Collected here are the distance to the site's neighbours, change in volume per atom and maximum gap near the Fermi level of 6 point defects in crystals that contain cobalt. None of the values is taken from experiment, since each was obtained in an r2SCAN calculation with VASP 6.6.1.

```
crystal  crystal structure                      defect  mean distance to neighbours (Å)  change in volume (%)  max. gap near the Fermi level (eV)
NaCoF4                Cmmm                       25% O                            1.612                  -2.0                                 1.1
CoCO3                 R-3c                       25% B                            1.372                  -1.3                                 1.0
CoAsS                P2_13  Se-doped, cell of 24 atoms                            2.344                   0.6                                 1.0
VCoSi         half-Heusler                      25% Pd                            2.453                   5.3                                 0.7
CoSbS                P2_13   N-doped, cell of 24 atoms                            2.211                  -2.6                                 0.7
CoSb3                 Im-3                    12.5% Ru                            2.589                   1.2                                 0.3
```

On the whole, the maximum gap near the Fermi level is smaller where the distance to the site's neighbours is larger, even if not every pair of crystals follows this pattern. An exception to the trend appears when NaCoF4 with 25% O is compared with CoCO3 with 25% B. The distance to the site's neighbours of NaCoF4 with 25% O, 1.612 Å, is larger than that of CoCO3 with 25% B, 1.372 Å, and still its maximum gap near the Fermi level is larger, 1.1 eV against 1.0 eV.